PBE+D3(BJ) calculations in GPAW gave the mean nearest-neighbour distance, energy above the bulk, layer spacing and band gap listed here for 6 sheets that contain gold.

```
crystal        form  mean nearest-neighbour distance (Å)  energy above the bulk (J/m²)  layer spacing (Å)  band gap (eV)
AuSe       2 layers                                 2.48                         0.529               8.23           0.00
AuI        2 layers                                 2.66                         0.334               7.00           1.52
ScAuSeS    3 layers                                 2.48                         0.480               6.31           0.00
GaAuS2     2 layers                                 2.36                         0.489               6.26           0.00
AuAsP2Se7  2 layers                                 2.25                         0.374               5.86           0.16
AlAuSe2    3 layers                                 2.45                         0.429               5.47           0.48
```

In layer spacing, the table spanned 5.47 Å (AlAuSe2) to 8.23 Å (AuSe). A tendency showed between mean nearest-neighbour distance and layer spacing: the two mostly rose together. The comparison of AuI with AuSe ran the other way. With 2.66 Å against 2.48 Å, AuI had the larger mean nearest-neighbour distance, yet its layer spacing of 7.00 Å was smaller than the 8.23 Å of AuSe.